Overview of elastic constant C11 and Debye temperature in crystals of 5 elements

This table collects calculated elastic constant C11 and Debye temperature for 15 crystals of 5 elements. The calculations used MACE-MPA-0 and were carried out in MACE. The mean atomic mass is not a calculated result but follows directly from the formula.

| crystal | structure | mean atomic mass (u) | C11 (GPa) | elastic Debye temperature (K) |
|---|---|---|---|---|
| Ca4AlGa3Si4H4 | P3m1 | 32.1 | 130.15 | 449.7 |
| MgAlGa3CdSe8 | R3m | 71.8 | 99.77 | 231.2 |
| Cs2K3AgTeO2 | P-4m2 | 72.3 | 34.82 | 172.9 |
| Na2SnBiAsS6 | P3 | 58.3 | 59.80 | 181.2 |
| LiNbAgBiO6 | R3 | 51.3 | 166.67 | 376.1 |
| MnCo2Ni2CuPt2 | P4/mmm | 93.0 | 261.34 | 376.1 |
| Li4TaNb2BiO12 | R3 | 39.8 | 178.55 | 483.6 |
| HfTiMo2CN3 | P3m1 | 59.0 | 460.41 | 518.7 |
| Ba4AlGa3Si4H4 | P3m1 | 56.4 | 104.18 | 325.2 |
| ZrHfTiSiO8 | I-4m2 | 39.5 | 338.50 | 517.5 |
| BaNaCePO6 | F-43m | 42.7 | 236.78 | 406.4 |
| BaSrTiSnO6 | F-43m | 48.8 | 272.58 | 547.8 |
| MgAlGa3CdO8 | R3m | 35.8 | 271.86 | 523.3 |
| BaSrHfRuO6 | F-43m | 60.1 | 296.64 | 461.4 |
| Na2Li2TaNb3O12 | R3 | 35.6 | 168.37 | 450.4 |

Across the table, HfTiMo2CN3 is at the top end of the elastic constant C11 range with 460.41 GPa, and Cs2K3AgTeO2 is at the bottom end with 34.82 GPa. Crystals with a higher elastic constant C11 tend to have a higher Debye temperature as well, though not without exception. One exception is MnCo2Ni2CuPt2 compared with Na2Li2TaNb3O12. Its elastic constant C11 of 261.34 GPa exceeds the 168.37 GPa of Na2Li2TaNb3O12, while its Debye temperature of 376.1 K is lower than the 450.4 K of Na2Li2TaNb3O12. The comparison of HfTiMo2CN3 with BaSrTiSnO6 gives another exception. Although HfTiMo2CN3 has a higher elastic constant C11 (460.41 GPa versus 272.58 GPa), its Debye temperature is lower: 518.7 K against 547.8 K for BaSrTiSnO6. Averaged over the 3 crystals that contain hafnium, the elastic constant C11 is 365.18 GPa. For the rest of the table the mean is 165.41 GPa.